**Computed elastic constant C11 and shear modulus for crystals of three elements**

The table below lists the elastic constant C11 and shear modulus of 12 crystals of three elements, all calculated with PET-OMat-S in UPET.

| crystal | C11 (GPa) | shear modulus (GPa) |
|---|---|---|
| KLi6Sc (R-3m) | 18.6 | 4 |
| TiPdTe4 (P-3m1) | 64.2 | 12 |
| Ga7InSb8 (F-43m) | 64.4 | 27 |
| CdHg4S5 (P3m1) | 72.3 | 16 |
| Zn6Se5S (P3m1) | 94.9 | 27 |
| PrCdAu (P6_3/mmc) | 114.0 | 20 |
| ScGe3B3 (R3m) | 126.2 | 21 |
| FeNi4S8 (R-3m) | 130.8 | 27 |
| Mn3Ni3Sn2 (P4mm) | 136.1 | 60 |
| TiNbCu (P4/nmm) | 177.4 | 35 |
| TiMoSi2 (P-6m2) | 201.7 | 78 |
| Ti2NbPt (Heusler) | 273.2 | 63 |

The shear modulus is highest for TiMoSi2, at 78 GPa, and lowest for KLi6Sc, at 4 GPa. In general, a higher elastic constant C11 goes along with a higher shear modulus in this set.

PrCdAu and Ga7InSb8 go against this: PrCdAu has the higher elastic constant C11 of the two (114.0 GPa against 64.4 GPa), yet its shear modulus is lower (20 GPa against 27 GPa). Another case of this kind is found in ScGe3B3 and Zn6Se5S. At 126.2 GPa, the elastic constant C11 of ScGe3B3 is higher than the 94.9 GPa of Zn6Se5S, but the shear modulus of ScGe3B3, 21 GPa, is lower than the 27 GPa of Zn6Se5S. For the 4 crystals that contain titanium, the mean shear modulus comes to 47 GPa, and for the others to 25 GPa.